Calculated values of distance to the site's neighbours, change in volume per atom and density of states near the Fermi level for germanium-doped crystals

The table below lists the distance to the site's neighbours, change in volume per atom and density of states near the Fermi level of 15 germanium-doped crystals. All values were calculated with r2SCAN in the unnamed plane-wave code.

```
crystal     crystal structure                      defect  mean distance to neighbours (Å)  change in volume (%)  DOS within 0.4 eV of the Fermi level (states/eV per atom)
Ti4HgPbC2               P-6m2  Ge-doped, cell of 32 atoms                             3.04                -1.834                                                       0.45
Ca3TiBi2C               P-6m2  Ge-doped, cell of 28 atoms                             3.44                -1.400                                                       0.57
Ti5Sn3               P6_3/mcm  Ge-doped, cell of 32 atoms                             2.82                -1.242                                                       0.81
Nb3Sb                   Pm-3n  Ge-doped, cell of 32 atoms                             2.90                -0.870                                                       0.76
TiAl2                I4_1/amd  Ge-doped, cell of 24 atoms                             2.83                -0.308                                                       0.44
Ti2Ga                P6_3/mmc  Ge-doped, cell of 36 atoms                             2.80                -0.220                                                       0.94
GaFeCo2               Heusler  Ge-doped, cell of 32 atoms                             2.44                 0.039                                                       0.40
Al4SbP3                   R3m  Ge-doped, cell of 32 atoms                             2.45                 0.256                                                       0.09
Hf3Si2                 P4/mbm  Ge-doped, cell of 30 atoms                             2.76                 0.371                                                       0.62
HfTi3Si8                 C222  Ge-doped, cell of 36 atoms                             2.72                 0.515                                                       0.34
TiPt3Si4                   Pm  Ge-doped, cell of 32 atoms                             2.67                 0.640                                                       0.44
TiNb2MoSi8               C222  Ge-doped, cell of 24 atoms                             2.85                 0.795                                                       0.34
Mg2Pd3Si                 R-3m  Ge-doped, cell of 24 atoms                             2.51                 0.889                                                       0.24
NiSi                    P2_13  Ge-doped, cell of 32 atoms                             2.45                 0.918                                                       0.34
Nb2WSi3C6                P3m1  Ge-doped, cell of 48 atoms                             2.20                 3.187                                                       0.26
```

The change in volume per atom ranges from -1.834 % for Ge-doped Ti4HgPbC2 to 3.187 % for Ge-doped Nb2WSi3C6. Crystals with a larger distance to the site's neighbours tend to have a smaller change in volume per atom.

The tendency does not hold for Ge-doped TiNb2MoSi8 and Ge-doped GaFeCo2. Although the distance to the site's neighbours is larger for Ge-doped TiNb2MoSi8, at 2.85 Å compared with 2.44 Å, its change in volume per atom of 0.795 % is larger than the 0.039 % of Ge-doped GaFeCo2. For the 7 crystals that contain silicon, the mean change in volume per atom is 1.045 %. It is -0.697 % for all other crystals. Ge-doped Ti5Sn3 and Ge-doped TiNb2MoSi8 have nearly the same distance to the site's neighbours, 2.82 Å and 2.85 Å. Their changes in volume per atom differ clearly, at -1.242 % and 0.795 %.